Maximum gap near the Fermi level, defect formation energy and maximum shift of a host atom across a set of lithium interstitials

For 11 lithium interstitials, we calculated the maximum gap near the Fermi level, defect formation energy and maximum shift of a host atom with PBE, running VASP. Here is what came out.

| crystal | crystal structure | defect | max. gap near the Fermi level (eV) | defect formation energy (eV) | max. shift of a host atom (Å) |
|---|---|---|---|---|---|
| Sc4AlN5 | R-3m | Li interstitial, cell of 41 atoms | 0.2 | 2.0 | 0.3 |
| Al5GaSb6 | P3m1 | Li interstitial, cell of 37 atoms | 0.6 | 0.2 | 0.1 |
| ZnO | zinc blende | Li interstitial, cell of 33 atoms | 0.6 | -0.5 | 0.1 |
| LiMnO2 | Pmmn | Li interstitial, cell of 33 atoms | 1.0 | 0.3 | 0.6 |
| KNaBr2F8 | I422 | Li interstitial, cell of 25 atoms | 1.2 | -2.5 | 1.2 |
| AlGaIn2O6 | P-6m2 | Li interstitial, cell of 31 atoms | 1.5 | 0.3 | 0.1 |
| ZnS | wurtzite | Li interstitial, cell of 37 atoms | 2.1 | 1.0 | 0.1 |
| BaSrTi2O6 | P4mm | Li interstitial, cell of 31 atoms | 2.1 | 0.9 | 0.5 |
| GaAlN2 | P3m1 | Li interstitial, cell of 37 atoms | 2.7 | 2.9 | 0.1 |
| MgAl4CdO8 | F-43m | Li interstitial, cell of 29 atoms | 3.3 | 2.8 | 0.3 |
| MgO | R-3m | Li interstitial, −2.4% biaxial strain in the (111) plane, cell of 33 atoms | 4.8 | 5.8 | 0.3 |

Where the maximum gap near the Fermi level is larger, the defect formation energy is usually higher too. The Li interstitial in KNaBr2F8 and the Li interstitial in Sc4AlN5 go against this. The maximum gap near the Fermi level of the Li interstitial in KNaBr2F8 is larger (1.2 eV versus 0.2 eV), but its defect formation energy, -2.5 eV, is lower than the 2.0 eV of the Li interstitial in Sc4AlN5. Of the crystals in the table, the Li interstitial in MgO has the largest maximum gap near the Fermi level, at 4.8 eV, and the Li interstitial in Sc4AlN5 the smallest, at 0.2 eV. Defects are taken as neutral throughout, and atoms are exchanged with the pure elements when computing their energies.